**A table of band gap, formation energy, density and volume per atom for crystals of space group Fmmm that contain oxygen**

Each row of the table is one of 9 crystals of space group Fmmm that contain oxygen, and the columns give the band gap, formation energy, density and volume per atom. These numbers were not measured but calculated, with PBEsol in VASP.

```
crystal      band gap (eV)  formation energy (eV/atom)  density (g/cm³)  volume per atom (Å³)
Pd2SeO                0.00                       -0.23            7.821                 16.34
TaAlN2O               0.00                       -1.00            7.070                 11.83
La2FeO4               0.00                       -2.72            7.054                 13.37
In2Sn2IBrO6           0.00                       -0.98            6.489                 16.42
Li2AgAuO2             1.36                       -1.05            7.408                 13.10
SnSiO4                2.33                       -2.02            2.543                 22.94
TiSiO4                3.42                       -2.94            1.833                 21.12
ZrSiO4                4.22                       -3.00            2.126                 23.87
HfSiO4                4.35                       -3.06            3.190                 23.47
```

The crystal with the largest volume per atom is ZrSiO4 (23.87 Å³), and the one with the smallest volume per atom is TaAlN2O (11.83 Å³). There is a tendency in the table: where the band gap is larger, the volume per atom is usually larger as well. It is a tendency, not a strict law, so some crystals may not follow it. We can see an exception when we compare Li2AgAuO2 with In2Sn2IBrO6. Li2AgAuO2 has the larger band gap (1.36 eV against 0.00 eV), and yet its volume per atom of 13.10 Å³ is smaller than the 16.42 Å³ of In2Sn2IBrO6.